# Crystals that contain chromium compared by net spin moment per atom and formation energy

For 7 crystals that contain chromium, we calculated the net spin moment per atom and formation energy with PBE+U, using VASP 6.6.1, and collect the results here.

```
crystal             net moment per atom (μB)  formation energy (eV/atom)
VCr3Ni2O8 (Cm)                          0.07                       -2.07
Ca2CrCdO5 (Cc)                          0.23                       -2.36
K2Cr2Bi2O7 (C2/m)                       0.00                       -1.77
Mn2CrO4 (Cc)                            0.00                       -2.19
Li5CrGe2O8 (C2)                         0.19                       -2.25
Ba4Cr2Co2O9 (Fmm2)                      0.00                       -2.42
KMn3Cr4O12 (Im-3)                       1.10                       -2.09
```

The formation energy of VCr3Ni2O8 is -2.07 eV/atom and that of KMn3Cr4O12 is -2.09 eV/atom, nearly equal, but the net spin moments per atom differ clearly, 0.07 μB versus 1.10 μB. For these crystals, knowing the formation energy says little about the net spin moment per atom.